Here we look at 12 crystals of three elements. Their mean nearest-neighbour distance, density of states near the Fermi level, basal-plane product of resistivity and mean free path and formation energy were calculated with PBEsol, using VASP, and are collected in the table.

```
crystal	mean nearest-neighbour distance (Å)	DOS within 0.2 eV of the Fermi level (states/eV per atom)	basal-plane product of resistivity and mean free path (×10⁻¹⁶ Ω m²)	formation energy (eV/atom)
Cu2AgRh (P3m1)	2.5686	0.732	6.5	0.141
Co2RhMo (P3m1)	2.5009	1.153	5.4	0.094
Hf2AlCu (P4/mmm)	2.8182	0.617	10.0	-0.249
NbCo2Ni (P4/mmm)	2.5284	0.677	12.9	-0.251
TiTa3Ru2 (P4/mmm)	2.7304	0.698	12.2	-0.268
BaAg2As2 (I4/mmm)	2.8230	0.413	33.7	-0.497
Y3Zn2Au (P4/mmm)	3.0417	0.816	14.1	-0.538
Al3CoNi2 (P-3m1)	2.4519	0.639	8.1	-0.641
TiSiN (I4_1md)	1.9478	0.753	9.5	-0.670
ZrTiC2 (P4/mmm)	2.2461	0.158	27.5	-0.828
LaRhSi3 (I4mm)	2.5193	0.353	15.9	-0.914
HfV2N3 (P-3m1)	2.0950	0.700	6.8	-1.398
```

Here the density of states near the Fermi level and the basal-plane product of resistivity and mean free path tend to move in opposite directions. Not every pair follows this. Although Y3Zn2Au has a higher density of states near the Fermi level than Al3CoNi2 (0.816 states/eV per atom against 0.639 states/eV per atom), its basal-plane product of resistivity and mean free path is larger (14.1 ×10⁻¹⁶ Ω m² against 8.1 ×10⁻¹⁶ Ω m²). The basal-plane product of resistivity and mean free path ranges from 5.4 ×10⁻¹⁶ Ω m² for Co2RhMo up to 33.7 ×10⁻¹⁶ Ω m² for BaAg2As2.